The table lists the band gaps of 17 crystals that contain magnesium, calculated with PBEsol in the unnamed code. Values of the mean atomic mass were obtained from the formula, not from the calculations.

<table>
<tr><th>crystal</th><th>structure</th><th>mean atomic mass (u)</th><th>band gap (eV)</th></tr>
<tr><td>KMgH3</td><td>Pm-3m</td><td>13.3</td><td>2.4</td></tr>
<tr><td>KMgH3</td><td>cubic perovskite</td><td>13.3</td><td>2.4</td></tr>
<tr><td>MgB4</td><td>Pnma</td><td>13.5</td><td>0.2</td></tr>
<tr><td>MgO</td><td>P4_2/mnm</td><td>20.2</td><td>3.4</td></tr>
<tr><td>MgO</td><td>P4mm</td><td>20.2</td><td>4.6</td></tr>
<tr><td>Mg2C</td><td>Pn-3m</td><td>20.2</td><td>0.0</td></tr>
<tr><td>MgF</td><td>I4/mmm</td><td>21.7</td><td>0.0</td></tr>
<tr><td>MgSi3</td><td>I4/mmm</td><td>27.1</td><td>0.0</td></tr>
<tr><td>MgS</td><td>I4mm</td><td>28.2</td><td>2.7</td></tr>
<tr><td>MgS</td><td>R-3m</td><td>28.2</td><td>0.0</td></tr>
<tr><td>MgS</td><td>zinc blende</td><td>28.2</td><td>3.3</td></tr>
<tr><td>Mg2NbN3</td><td>C2/m</td><td>30.6</td><td>0.8</td></tr>
<tr><td>BaMg2N2</td><td>I4/mcm</td><td>42.8</td><td>1.3</td></tr>
<tr><td>Li2MgBr4</td><td>Cmmm</td><td>51.1</td><td>4.5</td></tr>
<tr><td>MgSe</td><td>wurtzite</td><td>51.6</td><td>2.5</td></tr>
<tr><td>Mg9BiSb5</td><td>P31m</td><td>69.1</td><td>0.2</td></tr>
<tr><td>MgI2</td><td>R-3m</td><td>92.7</td><td>3.2</td></tr>
</table>

In this set of crystals, the mean atomic mass does not follow the band gap in any clear way.